Using PBEsol as implemented in VASP, the surface energy relative to the bulk and H2 and minimum direct gap were computed for 8 films with (001) faces. The table summarizes these values.

```
crystal,crystal structure,film,surface energy against bulk and H2 (J/m²),minimum direct gap (eV)
SiSn(001),Pmma,"6.0 Å, H-capped",0.8,1.023
GeSn(001),Pmma,"6.2 Å, H-capped",0.8,0.645
Ge3Sn(001),C2/m,"7.2 Å, H-capped",0.6,0.995
SiGeSn(001),C2/m,"16.0 Å, H-capped",0.6,0.618
Ge(001),diamond,"10.0 Å, H-capped",0.5,1.050
Si(001),diamond,"5.4 Å, H-capped",0.5,1.919
SiGe(001),C2/c,"11.1 Å, H-capped",0.4,1.054
SiGe7(001),C2/m,"8.0 Å, H-capped",0.3,1.114
```

Averaged over the 4 crystals that contain tin, the surface energy relative to the bulk and H2 is 0.7 J/m². For the remaining crystals the mean is 0.4 J/m². The surface energy relative to the bulk and H2 and the minimum direct gap tend to move in opposite directions: most crystals with a higher surface energy relative to the bulk and H2 have a smaller minimum direct gap. A case that does not fit is that of SiSn(001) and SiGeSn(001). The surface energy relative to the bulk and H2 is 0.8 J/m² for SiSn(001) and 0.6 J/m² for SiGeSn(001), and the minimum direct gap is 1.023 eV and 0.618 eV, so the crystal with the higher surface energy relative to the bulk and H2 here has the larger minimum direct gap.